For 9 crystals that contain sulfur we calculated the Debye temperature, Young's modulus and static permittivity with PBEsol, using VASP 6.6.1. The results are collected in the table below.

| crystal | structure | elastic Debye temperature (K) | Young's modulus (GPa) | static relative permittivity |
|---|---|---|---|---|
| LiInS2 | R-3m | 366 | 88 | 22.52 |
| Mg3HgSe2S2 | Cmm2 | 225 | 43 | 9.39 |
| Li2NbAgS4 | P-42m | 197 | 21 | 4.49 |
| GaInS2 | Pmn2_1 | 273 | 62 | 16.85 |
| K4SeS | R-3m | 213 | 24 | 6.19 |
| ScAl2InS6 | R3 | 417 | 104 | 19.27 |
| Ca4TeS3 | Pm-3m | 376 | 87 | 14.88 |
| BaS3 | P-42_1m | 289 | 64 | 12.66 |
| K5Na3S4 | P-43m | 226 | 22 | 7.52 |

The static permittivity spans a range from 4.49 for Li2NbAgS4 up to 22.52 for LiInS2. Sorting by static permittivity and by Young's modulus gives broadly similar orders, since crystals with a higher static permittivity tend to have a higher Young's modulus. When LiInS2 and ScAl2InS6 are compared, the tendency is reversed: LiInS2 has the higher static permittivity, 22.52 against 19.27, yet its Young's modulus is lower, 88 GPa against 104 GPa. The 3 crystals that contain indium have a mean static permittivity of 19.55. The others average 9.19.